# Table of effective electron mass, mean nearest-neighbour distance, formation energy and band gap for crystals that contain zinc

Here are 11 crystals that contain zinc. For each I give the effective electron mass, mean nearest-neighbour distance, formation energy and band gap as I calculated them at the r2SCAN level with VASP.

| crystal | electron mass (mₑ) | mean nearest-neighbour distance (Å) | formation energy (eV/atom) | band gap (eV) |
|---|---|---|---|---|
| ZnSiSbAs (C2) | 0.099 | 2.4602 | -0.117 | 0.667 |
| ZnCdTe2 (R3m) | 0.102 | 2.6967 | -0.544 | 1.216 |
| Zn2Cd2TeSe2S (Pmm2) | 0.117 | 2.4976 | -0.724 | 1.110 |
| Zn4TeSe2S (P1) | 0.146 | 2.4199 | -0.772 | 1.350 |
| Mg3Zn3Se4S2 (Pmn2_1) | 0.196 | 2.4299 | -1.194 | 2.662 |
| Mg5ZnTe6 (P31m) | 0.198 | 2.7370 | -0.968 | 2.809 |
| Mg2Zn5CdO8 (P1) | 0.238 | 1.9795 | -1.906 | 1.539 |
| MgZnCdO3 (P1) | 0.241 | 1.9966 | -1.893 | 1.510 |
| MgZn4O5 (R-3m) | 0.248 | 2.1241 | -1.854 | 2.045 |
| Hf4ZnCdO10 (Amm2) | 0.503 | 2.0203 | -3.244 | 4.139 |
| MgZnPbSe3 (P3m1) | 0.627 | 2.5931 | -0.870 | 1.368 |

As far as I can see, formation energy and mean nearest-neighbour distance tend to rise together here. Compare ZnSiSbAs with Mg5ZnTe6. The formation energy of ZnSiSbAs is -0.117 eV/atom, that of Mg5ZnTe6 -0.968 eV/atom, but the mean nearest-neighbour distance of ZnSiSbAs, 2.4602 Å, is smaller than that of Mg5ZnTe6, 2.7370 Å. Of all the crystals here, Mg5ZnTe6 has the largest mean nearest-neighbour distance, 2.7370 Å, and Mg2Zn5CdO8 the smallest mean nearest-neighbour distance, 1.9795 Å.